Calculated band gap and effective electron mass of crystals of four elements

Calculations with revPBE in FLEUR give the band gap and effective electron mass of 15 crystals of four elements, collected in the table. The structures used here were obtained from an earlier relaxation with PBEsol. The column of mean atomic mass is derived from the formula alone.

```
crystal	structure	band gap (eV)	electron mass (mₑ)	mean atomic mass (u)
AlB2PN2	P3m1	0.686	0.41	17.93
ScAl2InO6	R3	3.605	0.42	30.97
Mg6P3BrCl2	R32	1.244	0.30	32.46
MgFePbH6	F-43m	0.753	0.82	32.60
Al2BAsP2	I-4m2	0.705	0.33	33.61
Al2GaInN4	P4/mmm	1.298	0.27	36.82
Ca4AsPO	I4mm	1.283	0.29	40.32
Sc2TaNbO8	Immm	2.350	0.93	40.98
YSc2InN4	Cccm	0.778	0.29	43.71
Sr2ZnTeO6	Fm-3m	1.547	0.25	46.42
MgCdSn2O6	R3	1.892	0.24	47.01
GeSnCO	R3m	0.434	0.25	54.84
BeCdSeS	P3m1	1.206	0.18	58.11
Rb2NaAuO	P4/mmm	0.698	0.36	81.38
SrCdAsI	Pmm2	1.010	0.22	100.46
```

A larger effective electron mass mostly goes with a lower mean atomic mass. The trend does not hold for Sc2TaNbO8 and Mg6P3BrCl2. Although the effective electron mass of Sc2TaNbO8 is larger (0.93 mₑ versus 0.30 mₑ), its mean atomic mass, 40.98 u, is higher than that of Mg6P3BrCl2, 32.46 u.

Another counterexample involves Rb2NaAuO and Al2GaInN4. Although Rb2NaAuO has the larger effective electron mass of the two (0.36 mₑ against 0.27 mₑ), its mean atomic mass of 81.38 u is higher than the value of 36.82 u for Al2GaInN4. The mean effective electron mass is 0.55 mₑ among the 3 crystals that contain scandium and 0.33 mₑ among the others. At the extremes of effective electron mass lie Sc2TaNbO8, with 0.93 mₑ, and BeCdSeS, with 0.18 mₑ.